Summary of mean nearest-neighbour distance and density for crystals of two elements

The mean nearest-neighbour distance and density of 6 crystals of two elements were calculated with VASP 6.6.1 at the revPBE0 level and are collected in the table. The mean atomic mass is not a calculated result but follows from the formula.

\begin{tabular}{lrrrr}
\hline
crystal & structure & mean nearest-neighbour distance (Å) & density (g/cm³) & mean atomic mass (u) \\
\hline
NbAs & I4\_1md & 2.609 & 8.1 & 84 \\
SiO2 & I-42d & 1.612 & 2.1 & 20 \\
PbTe & NiAs type & 3.298 & 7.8 & 167 \\
LaN & P6\_3/mmc & 2.481 & 5.9 & 76 \\
LaN & rock salt & 2.651 & 6.8 & 76 \\
YN & P6\_3/mmc & 2.321 & 5.0 & 51 \\
\hline
\end{tabular}

The largest mean nearest-neighbour distance belongs to PbTe (3.298 Å), the smallest mean nearest-neighbour distance to SiO2 (1.612 Å). Crystals with a larger mean nearest-neighbour distance tend to have a higher mean atomic mass as well. Not every pair fits. LaN (rock salt) has a mean nearest-neighbour distance of 2.651 Å and NbAs one of 2.609 Å, yet the mean atomic mass of LaN (rock salt) (76 u) is lower than that of NbAs (84 u).